Volume per atom, degree of spin polarisation near the Fermi level and net spin moment per atom of crystals that contain ruthenium

The table holds calculated volume per atom, degree of spin polarisation near the Fermi level and net spin moment per atom of 9 crystals that contain ruthenium. Method: r2SCAN. Program: VASP.

\begin{tabular}{lrrr}
\hline
crystal & volume per atom (Å³) & degree of spin polarisation (\%) & net moment per atom (μB) \\
\hline
FeRuBi2O6 (R-3m) & 12.89 & 100.0 & 0.600 \\
FeRu2Si (Heusler) & 12.69 & 74.3 & 1.021 \\
BaSrRu2O6 (Imm2) & 12.61 & 83.3 & 0.402 \\
FeRuBi2O6 (R3) & 12.53 & 100.0 & 0.600 \\
Ti2FeRuO6 (Cm) & 14.12 & 62.5 & 0.403 \\
CoRu (CsCl type) & 13.17 & 42.1 & 2.059 \\
Sr2TiRuO6 (I4/m) & 12.04 & 100.0 & 0.200 \\
RuMo (CsCl type) & 14.99 & 28.6 & 0.634 \\
MnAlRu2 (Heusler) & 13.18 & 61.0 & 0.545 \\
\hline
\end{tabular}

Sorted by volume per atom, the crystals show a mostly falling degree of spin polarisation near the Fermi level. A crystal with a larger volume per atom usually has a lower degree of spin polarisation near the Fermi level. FeRuBi2O6 (R-3m) does not follow this. Its volume per atom is larger than that of BaSrRu2O6, 12.89 Å³ against 12.61 Å³. Yet its degree of spin polarisation near the Fermi level is higher: 100.0 % against 83.3 %. RuMo has the largest volume per atom in the table, 14.99 Å³. The smallest volume per atom belongs to Sr2TiRuO6, with 12.04 Å³.